Young's modulus and mean nearest-neighbour distance computed for crystals that contain caesium

Listed below are the Young's modulus and mean nearest-neighbour distance of 7 crystals that contain caesium, as calculated using PBE and the VASP code.

| crystal | structure | Young's modulus (GPa) | mean nearest-neighbour distance (Å) |
|---|---|---|---|
| CsKTe3 | Cmc2_1 | 15 | 3.210 |
| Cs4HI2F | Cmmm | 12 | 3.236 |
| Cs2RbGaF6 | Fm-3m | 36 | 2.296 |
| Cs2KGaF6 | Fm-3m | 43 | 2.276 |
| Cs2CaHgF6 | Fm-3m | 50 | 2.481 |
| Cs2NaGaF6 | Fm-3m | 43 | 2.243 |
| Cs4IBr3 | Im-3m | 16 | 3.875 |

The highest Young's modulus in the table is that of Cs2CaHgF6, at 50 GPa, whereas Cs4HI2F, at 12 GPa, has the lowest. Crystals with a higher Young's modulus tend to have a smaller mean nearest-neighbour distance. An exception is Cs2CaHgF6: its Young's modulus (50 GPa) is higher than that of Cs2KGaF6 (43 GPa), yet its mean nearest-neighbour distance (2.481 Å) is larger than that of Cs2KGaF6 (2.276 Å). The mean Young's modulus is 41 GPa for the 3 crystals that contain gallium and 23 GPa for the rest of the set.